The table below lists 9 crystals of space group P-6m2 with their basal-plane Drude plasma energy and basal-plane product of resistivity and mean free path. All values were calculated with PBEsol in VASP 6.6.1.

\begin{tabular}{lrr}
\hline
crystal & basal-plane Drude plasma energy (eV) & basal-plane product of resistivity and mean free path (×10⁻¹⁶ Ω m²) \\
\hline
ZrTiN2 & 3.47 & 22.958 \\
ZrNbN2 & 3.56 & 18.173 \\
TaVSi2 & 3.12 & 17.877 \\
SrTaSe2 & 3.45 & 16.368 \\
BaPtSn & 4.66 & 16.107 \\
Ag2AuBi & 7.40 & 10.490 \\
Al2CuAg & 7.04 & 9.515 \\
AgSn3 & 8.34 & 8.670 \\
PtRu & 7.68 & 4.523 \\
\hline
\end{tabular}

AgSn3 comes out on top in basal-plane Drude plasma energy, at 8.34 eV, while TaVSi2 sits at the bottom with 3.12 eV. If you compare pairs of crystals, the one with the larger basal-plane product of resistivity and mean free path mostly has the lower basal-plane Drude plasma energy. Compare ZrTiN2 with TaVSi2: ZrTiN2 has a larger basal-plane product of resistivity and mean free path (22.958 ×10⁻¹⁶ Ω m² versus 17.877 ×10⁻¹⁶ Ω m²), and still its basal-plane Drude plasma energy of 3.47 eV is higher than the 3.12 eV of TaVSi2. The 3 crystals that contain silver have a mean basal-plane Drude plasma energy of 7.59 eV. For the others the mean is 4.32 eV.